**Calculated bulk modulus and Poisson's ratio of crystals of space group Cmmm**

What follows are 12 crystals of space group Cmmm with their bulk modulus and Poisson's ratio. Every value comes from our own PET-MAD-S 1.6 calculations in UPET.

```
crystal   bulk modulus (GPa)  Poisson's ratio
TiAl6W                   134           0.1958
Al7Ru                    101           0.2680
TiTaAl6                  112           0.1588
TaW3                     210           0.2914
WMoS2O2                  210           0.3030
TiWO4                    241           0.3354
NbInS2O2                 125           0.3157
V4C3                     232           0.2325
InWO4                    230           0.3328
Rb2YTe2F                  36           0.3345
CsPbCl2F                  23           0.2841
Hf2W                     115           0.3703
```

Do not look for a trend between the Poisson's ratio and the bulk modulus here, because the table does not show one. Although TiWO4 and Rb2YTe2F are close in Poisson's ratio (0.3354 and 0.3345), they are well apart in bulk modulus (241 GPa and 36 GPa). Of all the entries, Hf2W has the highest Poisson's ratio, at 0.3703, and TiTaAl6 has the lowest, at 0.1588. The mean Poisson's ratio is 0.2075 among the 3 crystals that contain aluminium and 0.3111 among the rest.